# Minimum direct gaps across crystals of space group C2/m

The table lists the minimum direct gaps of 13 crystals of space group C2/m, calculated with HSE06 in VASP 6.6.1. The calculations start from structures already relaxed with PBE. We obtain the mean atomic mass from the formula, not from the calculations.

| crystal | minimum direct gap (eV) | mean atomic mass (u) |
|---|---|---|
| Pb5Te2Se3 | 1.014 | 152.8 |
| ScTaPb2S6 | 1.356 | 83.3 |
| Si2Sn | 1.256 | 58.3 |
| ZnAg2SnO4 | 1.999 | 58.0 |
| HgSiO3 | 1.824 | 55.3 |
| LaMg2TaO6 | 4.633 | 46.4 |
| HfTi3O8 | 3.412 | 37.5 |
| Sr2MgB2O6 | 6.322 | 28.8 |
| Si | 1.135 | 28.1 |
| Li5TaO5 | 5.364 | 26.9 |
| TiO2 | 4.403 | 26.6 |
| YAlSi2O7 | 6.629 | 25.8 |
| TiSi3O8 | 3.505 | 21.7 |

- The minimum direct gap ranges from 1.014 eV for Pb5Te2Se3 to 6.629 eV for YAlSi2O7.
- Crystals with a higher mean atomic mass mostly have a smaller minimum direct gap.
- Compare ZnAg2SnO4 with Si: ZnAg2SnO4 has the higher mean atomic mass (58.0 u versus 28.1 u) but the larger minimum direct gap (1.999 eV versus 1.135 eV).
- The mean minimum direct gap is 4.232 eV for the 9 crystals that contain oxygen and 1.190 eV for all others.